Data: volume per atom, formation energy and density of states near the Fermi level of 8 crystals of space group Pmmm, each value calculated in VASP 6.6.1 with PBEsol.

```
crystal     volume per atom (Å³)  formation energy (eV/atom)  DOS within 0.2 eV of the Fermi level (states/eV per atom)
MnFe2Ni3                   10.72                      -0.006                                                      1.068
Zn2GaInNi4                 12.49                      -0.255                                                      0.544
CoPdPtRu                   13.41                       0.157                                                      1.515
Pd3Pt3Si2                  14.13                      -0.451                                                      0.317
Al2Cu                      14.32                      -0.072                                                      0.302
HfNb3Si4                   15.79                      -0.441                                                      0.463
AlGaCu                     15.89                      -0.010                                                      0.324
Cd2Sn2Te3S                 27.14                      -0.310                                                      0.220
```

In most cases, a crystal whose volume per atom is larger has a lower density of states near the Fermi level. An exception: HfNb3Si4, with a larger volume per atom than Pd3Pt3Si2 (15.79 Å³ against 14.13 Å³), has a density of states near the Fermi level of 0.463 states/eV per atom, which is higher than the 0.317 states/eV per atom of Pd3Pt3Si2. In the table, Cd2Sn2Te3S has the largest volume per atom, at 27.14 Å³, and MnFe2Ni3 has the smallest volume per atom, at 10.72 Å³.